**Data for crystals that contain phosphorus: calculated maximum atomic spin moment and volume per atom**

We calculated the maximum atomic spin moment and volume per atom of 8 crystals that contain phosphorus with r2SCAN. The calculations were run in the unnamed plane-wave code, and the results are collected in the table below. It should be kept in mind that not every crystal listed here is known to be makeable. Some have so far been studied only in calculations.

| crystal | structure | max. spin moment of an atom (μB) | volume per atom (Å³) |
|---|---|---|---|
| FeP | Pnma | 1.2 | 11.33 |
| CaMnPF | P4/nmm | 3.3 | 16.10 |
| LiNiP2O7 | C2 | 1.0 | 10.04 |
| EuRu4P12 | Im-3 | 6.7 | 15.45 |
| LaMnPO | P4/nmm | 3.7 | 18.22 |
| CrWPO | P4/nmm | 2.7 | 16.28 |
| Gd2GaAu2P | P-6m2 | 7.1 | 21.25 |
| Mn3PO7 | R3m | 3.3 | 11.57 |

- Of the crystals listed, Gd2GaAu2P has the largest maximum atomic spin moment, at 7.1 μB, and LiNiP2O7 has the smallest maximum atomic spin moment, at 1.0 μB.
- Broadly, the volume per atom follows the maximum atomic spin moment: a larger maximum atomic spin moment mostly goes with a larger volume per atom.
- Compare EuRu4P12 with CrWPO: the maximum atomic spin moment of EuRu4P12 is larger (6.7 μB against 2.7 μB), while its volume per atom is smaller (15.45 Å³ against 16.28 Å³). This runs against the tendency.